## Table of formation energy and volume per atom for crystals that contain nitrogen

For 17 crystals that contain nitrogen, the formation energy and volume per atom were calculated with PET-MAD-S 1.6 using UPET, and the results are given below.

| crystal | structure | formation energy (eV/atom) | volume per atom (Å³) |
|---|---|---|---|
| Zn2InN | Cmcm | 0.08 | 16.0 |
| Ga2SbN | P3m1 | -0.11 | 18.3 |
| Nb2W2CN3 | Cmmm | -0.48 | 10.7 |
| Zr3Mo3C2N4 | P-3m1 | -0.55 | 11.7 |
| AlGa3In2N6 | P3m1 | -0.57 | 12.6 |
| NbWCN | Pmn2_1 | -0.64 | 10.8 |
| RbTiCuN2 | P-4m2 | -0.68 | 16.8 |
| Al2InBN4 | P3m1 | -0.80 | 10.5 |
| TaMoN2 | P-3m1 | -0.80 | 10.4 |
| Sc3Ga4InN8 | P1 | -1.01 | 13.0 |
| LiScBr2N2 | P2_1/c | -1.15 | 23.6 |
| HfTa2CN2 | P3m1 | -1.18 | 11.2 |
| YScAl3N5 | Imm2 | -1.48 | 10.4 |
| Y2ScGaN4 | R3m | -1.52 | 12.5 |
| ScAl3N4 | Pm-3m | -1.52 | 9.1 |
| La2PN | R-3m | -1.64 | 22.0 |
| ZrHf4N5 | R-3m | -1.93 | 11.7 |

The highest formation energy in the table belongs to Zn2InN (0.08 eV/atom), the lowest to ZrHf4N5 (-1.93 eV/atom). The volume per atom does not follow the formation energy in any clear way here. A mean formation energy of -1.34 eV/atom holds for the 5 crystals that contain scandium, and a mean of -0.78 eV/atom for all others.